**Computed effective hole mass, Young's modulus, elastic constant C13 and effective electron mass across crystals that contain selenium**

For this screening we calculated the effective hole mass, Young's modulus, elastic constant C13 and effective electron mass of 7 crystals that contain selenium using LDA as implemented in VASP, and the results are collected in the table.

```
crystal,hole mass (mₑ),Young's modulus (GPa),C13 (GPa),electron mass (mₑ)
Be3CdSe3S (R3m),0.5,98,50,0.69
BeCdSeS (P3m1),0.4,76,47,0.19
Zn3Te2Se (I-4m2),0.2,70,48,0.09
MgZn2Se3 (P3m1),0.3,63,40,0.11
MgZnSe2 (P6_3mc),0.3,55,40,0.13
Cs2RbTaSe8 (I-42m),1.0,25,10,0.62
Li3PSe4 (I-42m),0.9,24,30,0.92
```

Crystals with a higher elastic constant C13 mostly have a higher Young's modulus as well, though the trend is not strict. Not every crystal fits, though. Zn3Te2Se has an elastic constant C13 of 48 GPa against 47 GPa for BeCdSeS, but its Young's modulus, at 70 GPa, is lower than the 76 GPa of BeCdSeS.